Results for films with (110) faces that contain carbon: mean nearest-neighbour distance, work function and surface energy

This table collects calculated mean nearest-neighbour distance, work function and surface energy for 14 films with (110) faces that contain carbon, obtained with PBEsol in VASP 6.6.1.

```
crystal,crystal structure,film,mean nearest-neighbour distance (Å),work function (eV),surface energy (J/m²)
Hf2CN(110),P4/mmm,6.8 Å,2.22,2.9,1.84
Hf3C2N(110),I4/mmm,9.1 Å,2.21,3.4,1.83
ZrHfC2(110),P4/mmm,4.6 Å,2.20,3.1,1.97
HfTaC2(110),P4/mmm,11.3 Å,2.19,3.5,1.81
HfC(110),rock salt,6.5 Å,2.16,3.4,3.82
NbC(110),rock salt,9.4 Å,2.16,3.9,3.33
ZrTiCN(110),P4/mmm,9.0 Å,2.14,3.2,1.35
TiTaC2(110),P4/mmm,4.4 Å,2.13,3.7,2.04
TiTaNbC3(110),I4mm,8.8 Å,2.11,3.8,1.71
Ta2VC3(110),I4/mmm,8.7 Å,2.07,3.8,1.68
TaVC2(110),P4/mmm,8.6 Å,2.06,3.9,1.58
Ti2VC2N(110),I4mm,8.4 Å,2.02,3.7,1.53
TiVCN(110),P4/mmm,6.2 Å,2.02,3.6,1.59
Co2C(110),Pnnm,12.2 Å,1.86,4.5,2.63
```

The work function ranges from 2.9 eV for Hf2CN(110) to 4.5 eV for Co2C(110). In this table, the mean nearest-neighbour distance tends to fall as the work function rises.

NbC(110) has a larger work function than TiVCN(110) (3.9 eV against 3.6 eV), yet its mean nearest-neighbour distance is larger: 2.16 Å against 2.02 Å. For the 5 crystals that contain hafnium, the mean work function comes to 3.3 eV. The remaining crystals average 3.8 eV.